### Crystals of space group P1: calculated band gap and formation energy

For 11 crystals of space group P1, the table reports band gap and formation energy as obtained from calculations with PBE. These calculations were carried out in VASP 6.6.1. The mean atomic mass requires no calculation beyond the formula of each crystal.

\begin{tabular}{lrrr}
\hline
crystal & band gap (eV) & formation energy (eV/atom) & mean atomic mass (u) \\
\hline
TaAlO4 & 3.59 & -2.86 & 45.32 \\
Al2Ga2SiGeO10 & 3.31 & -2.35 & 28.38 \\
Zr2HfTiO8 & 3.13 & -3.36 & 44.73 \\
Al4Ga4SiGe3O20 & 3.07 & -2.24 & 29.77 \\
Al2GaInSb4 & 0.23 & -0.14 & 90.69 \\
Ta5NbC2N & 0.00 & -0.72 & 115.08 \\
Fe4Ni3PdPt4 & 0.00 & -0.14 & 107.18 \\
ScNb2VB4 & 0.00 & -0.67 & 40.62 \\
Fe2NiPdPt2 & 0.00 & -0.13 & 111.16 \\
SiSn6Pb5 & 0.00 & 0.18 & 148.03 \\
AlGa4In7As12 & 0.00 & -0.27 & 83.69 \\
\hline
\end{tabular}

Where the band gap is larger, the formation energy is usually lower. Al2GaInSb4 runs against this tendency when compared with Ta5NbC2N. Its band gap is larger, with 0.23 eV as opposed to 0.00 eV. Its formation energy, however, is higher, with -0.14 eV/atom as opposed to -0.72 eV/atom. At 0.18 eV/atom, the formation energy of SiSn6Pb5 is the highest in the set. At -3.36 eV/atom, that of Zr2HfTiO8 is the lowest. A mean formation energy of -2.70 eV/atom is found for the 4 crystals that contain oxygen. The other crystals give a mean of -0.27 eV/atom.

PBE tends to underestimate band gaps relative to measurement.